### Calculated mean nearest-neighbour distance and band gap of films that contain sodium

This table gives mean nearest-neighbour distance and band gap for 9 films that contain sodium. The values are not measured. They were calculated with PBEsol, using Quantum ESPRESSO 7.5.

```
crystal          crystal structure    film  mean nearest-neighbour distance (Å)  band gap (eV)
Na2Au(101)                  I4/mcm   4.4 Å                                2.874          0.000
Na5BrCl4(11-20)               R-3m   6.0 Å                                2.772          3.813
NaZnSb(100)                 P4/nmm   4.4 Å                                2.753          0.392
NaAlGe(100)                 P4/nmm  10.4 Å                                2.742          0.000
NaAgCl2(110)                P4/mmm   8.3 Å                                2.722          1.363
NaSbO3(11-20)                  R-3   5.3 Å                                1.996          2.320
NaMgF3(100)                   Pnma   5.5 Å                                1.989          5.861
NaBrO3(001)                  P2_13  13.3 Å                                1.823          4.331
NaN3(100)                     C2/m  17.7 Å                                1.503          4.044
```

- The mean nearest-neighbour distance is largest for Na2Au(101), at 2.874 Å, and smallest for NaN3(100), at 1.503 Å.
- As a rule of thumb for this table, the larger the mean nearest-neighbour distance, the smaller the band gap. Not every pair of crystals follows it.
- The tendency does not hold for Na5BrCl4(11-20) and NaAlGe(100). For Na5BrCl4(11-20), the mean nearest-neighbour distance is 2.772 Å and the band gap is 3.813 eV. For NaAlGe(100), they are 2.742 Å and 0.000 eV. So Na5BrCl4(11-20) has the larger mean nearest-neighbour distance but the larger band gap.
- The mean nearest-neighbour distance of NaSbO3(11-20) is 1.996 Å and that of NaMgF3(100) is 1.989 Å, almost the same. Their band gaps, 2.320 eV and 5.861 eV, differ clearly.